**Worked example: density and mean nearest-neighbour distance of crystals of space group C2/c**

In this exercise we work with 13 crystals of space group C2/c, whose density and mean nearest-neighbour distance were computed at the PET-MAD-S 1.6 level in UPET 0.3.1. Mean atomic masses need no calculation of this kind, since they follow from the formula.

| crystal | mean atomic mass (u) | density (g/cm³) | mean nearest-neighbour distance (Å) |
|---|---|---|---|
| MgGeO3 | 29 | 4.4 | 1.798 |
| CaGa4O7 | 36 | 4.4 | 1.867 |
| Mg2SeS | 40 | 3.5 | 2.627 |
| CdSe2O5 | 44 | 4.8 | 1.765 |
| AlTlF4 | 51 | 6.3 | 1.942 |
| YIn2N3 | 60 | 7.5 | 2.318 |
| BaS2 | 67 | 3.7 | 2.466 |
| Cu2PbO2 | 73 | 8.1 | 1.936 |
| Ge3TeSe2 | 84 | 5.8 | 2.783 |
| Hf3NbN4 | 86 | 12.4 | 2.222 |
| BaSe2 | 98 | 4.9 | 2.702 |
| Ru2Mo | 99 | 11.6 | 2.659 |
| CuAu2 | 152 | 16.0 | 2.727 |

Reading down the column, Ge3TeSe2 has the largest mean nearest-neighbour distance, 2.783 Å, and CdSe2O5 the smallest, 1.765 Å. As a rule, though not without exceptions, a higher mean atomic mass goes together with a larger mean nearest-neighbour distance in this table. Compare Cu2PbO2 with Mg2SeS. With 73 u against 40 u, Cu2PbO2 has the higher mean atomic mass, and still its mean nearest-neighbour distance is smaller: 1.936 Å against 2.627 Å.